The table below lists the change in volume per atom and distance to the site's neighbours of 7 point defects in crystals that contain oxygen, all calculated with PBEsol in VASP 6.6.1.

```
crystal	crystal structure	defect	change in volume (%)	mean distance to neighbours (Å)
Ba2ZrHfO6	P4/mmm	25% K	-0.26	2.986
ZnO	I4/mmm	N-doped, −0.8% biaxial strain in the (001) plane, cell of 32 atoms	0.05	2.092
MgZnO2	P3m1	16.7% N	0.21	2.000
ZrO2	P4_2/nmc	25% Nb, −0.5% biaxial strain in the (001) plane	-0.72	1.992
SrCaTi2O6	I-42m	Sb-doped, cell of 40 atoms	1.42	1.971
MgZn4O5	Imm2	12.5% Fe	0.46	1.959
NiO	R-3m	Si-doped, cell of 28 atoms	0.90	1.809
```

Among the entries, Sb-doped SrCaTi2O6 has the largest change in volume per atom at 1.42 %, while ZrO2 with 25% Nb has the smallest, at -0.72 %. There is a general tendency for the change in volume per atom to be smaller in crystals whose distance to the site's neighbours is larger. The tendency does not hold for every pair. N-doped ZnO has the larger distance to the site's neighbours (2.092 Å against 1.992 Å for ZrO2 with 25% Nb), yet its change in volume per atom of 0.05 % is larger than that of ZrO2 with 25% Nb, at -0.72 %. Similar distances to the site's neighbours, 1.992 Å for ZrO2 with 25% Nb and 1.959 Å for MgZn4O5 with 12.5% Fe, go here with distinctly different changes in volume per atom, -0.72 % and 0.46 %.